For 17 arsenic-doped crystals, we calculated the change in volume per atom, maximum gap near the Fermi level and distance to the site's neighbours with PBEsol in the unnamed plane-wave code, and the results are listed in the table.

```
crystal    crystal structure                                                                defect  change in volume (%)  max. gap near the Fermi level (eV)  mean distance to neighbours (Å)
Bi2O3                   P31c                                            As-doped, cell of 40 atoms                −0.978                                1.48                             1.82
Ga2O3                   C2/m                                            As-doped, cell of 30 atoms                 2.332                                1.60                             1.95
Si9Sn                    R3m                                            As-doped, cell of 40 atoms                −1.324                                0.20                             2.42
Ba3ZnN2O              P4/mmm                                            As-doped, cell of 28 atoms                 4.736                                0.64                             2.18
GaN              zinc blende                                            As-doped, cell of 32 atoms                 2.131                                1.09                             2.11
C                   P6_3/mmc                                            As-doped, cell of 72 atoms                 2.517                                2.70                             1.78
Mg2Zn3Te5                R3m                                            As-doped, cell of 40 atoms                −1.308                                1.33                             2.54
InPS4                     C2  As-doped, +0.75% biaxial strain in the (100) plane, cell of 30 atoms                 0.560                                2.00                             2.19
AlSb             zinc blende                                            As-doped, cell of 32 atoms                −1.489                                1.10                             2.50
ZnCN2                  I-42d                                            As-doped, cell of 32 atoms                 5.060                                2.65                             1.79
ZnCdHgS3                  Cm                                            As-doped, cell of 36 atoms                 0.535                                0.42                             2.54
CaCu2S2                P-3m1                                            As-doped, cell of 45 atoms                 0.787                                1.06                             2.37
Mg2SiO4               spinel                                            As-doped, cell of 28 atoms                 8.761                                1.17                             2.15
MgCN2                   R-3m                                            As-doped, cell of 64 atoms                 3.426                                2.93                             1.72
CsAg3S2                 C2/m                                            As-doped, cell of 36 atoms                 0.526                                0.29                             2.59
BaYAgTe3                Cmcm                                            As-doped, cell of 36 atoms                −1.022                                0.56                             2.76
MgCu2SiS4             Pmn2_1                                            As-doped, cell of 32 atoms                 1.131                                1.49                             2.37
```

- Compare distance to the site's neighbours and change in volume per atom and you find that the larger the distance to the site's neighbours, the smaller the change in volume per atom, in most but not all cases.
- As-doped MgCu2SiS4 and As-doped Bi2O3 run against this: As-doped MgCu2SiS4 has the larger distance to the site's neighbours (2.37 Å against 1.82 Å), yet its change in volume per atom is larger (1.131 % against −0.978 %).
- If we sort the table by change in volume per atom, As-doped Mg2SiO4 comes out on top with 8.761 % and As-doped AlSb at the bottom with −1.489 %.